## The electron affinity and band gap of films with (001) faces that contain sulfur, as calculated

The following table holds calculated values of the electron affinity and band gap for 9 films with (001) faces that contain sulfur. The calculations were done with PBE in CP2K. All structures used here had first been relaxed with PBEsol.

| crystal | crystal structure | film | electron affinity (eV) | band gap (eV) |
|---|---|---|---|---|
| Zn2Sn2SO5(001) | – | 12 Å, S at the surface | 5.8 | 0.36 |
| Ir2SbAsS2(001) | P2_1 | 11.8 Å | 4.5 | 0.42 |
| PdSeS(001) | P2_1/c | 5.8 Å | 4.6 | 0.57 |
| TaInSe2S2(001) | P2_1/c | 6.3 Å | 4.9 | 0.84 |
| Na3PTeS3(001) | – | 14 Å, Te at the surface | 3.9 | 1.67 |
| Na2S(001) | Pnma | 12.5 Å | 2.0 | 1.94 |
| SrMgS2(001) | – | 10 Å, Sr at the surface | 2.5 | 2.16 |
| Na3PS3O(001) | – | 14 Å, O at the surface | 2.5 | 2.33 |
| Hf2SO3(001) | – | 10 Å, S at the surface | 4.4 | 2.72 |

A tendency can be seen for the band gap to be smaller where the electron affinity is larger. An exception is seen with Hf2SO3(001) and Na2S(001): Hf2SO3(001) has the larger electron affinity (4.4 eV against 2.0 eV), yet its band gap (2.72 eV) is larger than that of Na2S(001) (1.94 eV). Another case of this kind is given by TaInSe2S2(001) and Ir2SbAsS2(001). The electron affinity of TaInSe2S2(001) is larger, at 4.9 eV against 4.5 eV, but the band gap of TaInSe2S2(001) is larger, with 0.84 eV compared with 0.42 eV for Ir2SbAsS2(001).